### A computational survey of change in volume per atom and gap between filled and empty levels in point defects in crystals that contain nitrogen

The change in volume per atom and gap between filled and empty levels of 12 point defects in crystals that contain nitrogen were determined by HSE06 calculations in the unnamed plane-wave code and are presented below.

```
crystal       crystal structure                      defect  change in volume (%)  gap between filled and empty levels (eV)
ZnCN2                     I-42d  Se-doped, cell of 32 atoms                 4.719                                     2.103
GaN                   rock salt                    12.5% Co                −2.234                                     1.542
AgCSN                      Pnnm                      25% Se                 2.769                                     3.213
Hf3N4                     I-43d  Au-doped, cell of 28 atoms                 1.619                                     0.000
Zn3N2                      Ia-3  In-doped, cell of 40 atoms                 2.346                                     0.000
Si3N4                    P6_3/m                    16.7% Pb                 9.602                                     3.119
GeN2                       Pa-3                     12.5% F                 3.964                                     3.283
CdCN2                      R-3m  Al-doped, cell of 32 atoms                −2.869                                     0.000
InN                    wurtzite  Se-doped, cell of 48 atoms                 0.177                                     0.000
Mg2PN3                   Cmc2_1  As-doped, cell of 36 atoms                 6.268                                     3.777
LiH3C3N3ClO3                R3m   S-doped, cell of 56 atoms                 1.895                                     2.015
Y2C3N6                     C2/m                    16.7% As                26.541                                     2.111
```

The comparison of Se-doped ZnCN2 with Y2C3N6 with 16.7% As is instructive: the gap between filled and empty levels is practically equal (2.103 eV versus 2.111 eV), while the change in volume per atom differs clearly (4.719 % versus 26.541 %). A larger gap between filled and empty levels is, for the most part, accompanied by a larger change in volume per atom.

This tendency is not without exceptions. Although GeN2 with 12.5% F has the larger gap between filled and empty levels (3.283 eV against 2.111 eV for Y2C3N6 with 16.7% As), its change in volume per atom of 3.964 % is smaller than that of Y2C3N6 with 16.7% As, 26.541 %. Similarly, GaN with 12.5% Co and In-doped Zn3N2 depart from the trend: although the gap between filled and empty levels of GaN with 12.5% Co is larger (1.542 eV compared with 0.000 eV), its change in volume per atom is smaller (−2.234 % versus 2.346 %).